Gallium interstitials: density of states near the Fermi level and maximum shift of a host atom

The table below lists 6 gallium interstitials with their density of states near the Fermi level and maximum shift of a host atom, all of them calculated with PBEsol in the unnamed code.

| crystal | crystal structure | defect | DOS within 0.4 eV of the Fermi level (states/eV per atom) | max. shift of a host atom (Å) |
|---|---|---|---|---|
| Ga5PN4 | R3m | Ga interstitial, cell of 31 atoms | 0.12 | 1.51 |
| Nb2GaC | P6_3/mmc | Ga interstitial, cell of 33 atoms | 0.40 | 0.89 |
| Sr2AlGa3Au4 | P-4m2 | Ga interstitial, cell of 31 atoms | 0.40 | 2.29 |
| Ga3Pt2 | P-3m1 | Ga interstitial, cell of 31 atoms | 0.24 | 0.30 |
| LaGa3Pd2 | P6/mmm | Ga interstitial, cell of 37 atoms | 0.38 | 1.17 |
| Ga2In2Te5S | Cm | Ga interstitial, cell of 31 atoms | 0.24 | 0.92 |

If you try to line up the densities of states near the Fermi level against the maximum shifts of a host atom, no clear pattern comes out for these crystals.